Sheets that contain lead: ionisation energy, electron affinity and band gap

The calculations used r2SCAN+D3(BJ) as implemented in VASP 6.6.1. They were carried out for 6 sheets that contain lead. The table gives the resulting ionisation energy, electron affinity and band gap.

| crystal | form | ionisation energy (eV) | electron affinity (eV) | band gap (eV) |
|---|---|---|---|---|
| PbI2 | parallel, I over I | 6.538 | 3.700 | 2.84 |
| HgPbTe2 | single layer | 5.428 | 4.684 | 0.74 |
| PbF4 | single layer | 11.086 | 7.724 | 3.36 |
| PbO | 2 layers | 4.962 | 2.128 | 2.83 |
| ZrPbBr6 | 2 layers | 7.226 | 4.223 | 3.00 |
| SnPbI6 | 2 layers | 6.395 | 5.320 | 1.07 |

Where the ionisation energy is higher, the band gap is mostly larger too. HgPbTe2 does not fit this pattern when set beside PbO. Its ionisation energy is higher, 5.428 eV against 4.962 eV. Its band gap is smaller, 0.74 eV against 2.83 eV.